### Point defects in crystals that contain zinc and their calculated defect formation energy and maximum gap near the Fermi level

Listed here are 18 point defects in crystals that contain zinc with their defect formation energy and maximum gap near the Fermi level, calculated at the PBE level using VASP 6.6.1.

<table>
<tr><th>crystal</th><th>crystal structure</th><th>defect</th><th>defect formation energy (eV)</th><th>max. gap near the Fermi level (eV)</th></tr>
<tr><td>Mg4ZnO5</td><td>R-3m</td><td>Zn vacancy, cell of 39 atoms</td><td>5.166</td><td>3.5</td></tr>
<tr><td>Li6ZnO4</td><td>P4_2/nmc</td><td>Zn-on-Li antisite (site 2 of 2), cell of 44 atoms</td><td>3.547</td><td>2.7</td></tr>
<tr><td>Mg5Zn2O7</td><td>C2/m</td><td>H interstitial, cell of 29 atoms</td><td>2.952</td><td>2.5</td></tr>
<tr><td>Mg3ZnO4</td><td>P4/mmm</td><td>O vacancy (site 3 of 3), +1.6% biaxial strain in the (001) plane, cell of 31 atoms</td><td>5.264</td><td>1.9</td></tr>
<tr><td>MgZnO2</td><td>P-4m2</td><td>O interstitial, cell of 33 atoms</td><td>1.386</td><td>1.9</td></tr>
<tr><td>Zn5SeS4</td><td>I-4</td><td>Se-on-S antisite, cell of 30 atoms</td><td>0.251</td><td>1.8</td></tr>
<tr><td>Zn5Se2S3</td><td>Cm</td><td>Zn vacancy (site 5 of 5), cell of 29 atoms</td><td>3.853</td><td>1.5</td></tr>
<tr><td>Mg3Zn4O7</td><td>R3m</td><td>Zn vacancy (site 2 of 4), cell of 41 atoms</td><td>5.409</td><td>1.3</td></tr>
<tr><td>ZnIn2GeO6</td><td>R-3</td><td>In-on-Ge antisite, cell of 40 atoms</td><td>2.588</td><td>1.1</td></tr>
<tr><td>ZnIn2Se4</td><td>I-4</td><td>O interstitial, −1% biaxial strain in the (001) plane, cell of 36 atoms</td><td>-0.171</td><td>0.9</td></tr>
<tr><td>ZnTe</td><td>I-4m2</td><td>Te-on-Zn antisite, −1.2% biaxial strain in the (001) plane, cell of 32 atoms</td><td>3.582</td><td>0.8</td></tr>
<tr><td>ZnBeS2</td><td>P3m1</td><td>Be-on-S antisite (next to 3 Be and 1 Zn), −3% biaxial strain in the (0001) plane, cell of 36 atoms</td><td>6.671</td><td>0.8</td></tr>
<tr><td>Mg2Zn3CdO6</td><td>Cm</td><td>O vacancy (site 6 of 6), cell of 23 atoms</td><td>4.361</td><td>0.7</td></tr>
<tr><td>ZnHgTeSe</td><td>R3m</td><td>Hg interstitial, cell of 29 atoms</td><td>1.180</td><td>0.5</td></tr>
<tr><td>MgZn2HgS4</td><td>P3m1</td><td>Cu interstitial, cell of 33 atoms</td><td>1.556</td><td>0.4</td></tr>
<tr><td>Mg3Zn2CdO6</td><td>P3m1</td><td>O vacancy (site 6 of 6), cell of 35 atoms</td><td>4.340</td><td>0.4</td></tr>
<tr><td>MgZn2Cd3S6</td><td>Cm</td><td>S-on-Cd antisite (site 3 of 3), cell of 24 atoms</td><td>3.660</td><td>0.3</td></tr>
<tr><td>ZnCdO2</td><td>Pmm2</td><td>Cd vacancy, +1% biaxial strain in the (100) plane, cell of 31 atoms</td><td>4.343</td><td>0.2</td></tr>
</table>

Sorting the crystals by maximum gap near the Fermi level does not bring their defect formation energies into any recognizable pattern. Among these crystals, the maximum gap near the Fermi level reaches its maximum of 3.5 eV for the Zn vacancy in Mg4ZnO5 and its minimum of 0.2 eV for the Cd vacancy in ZnCdO2.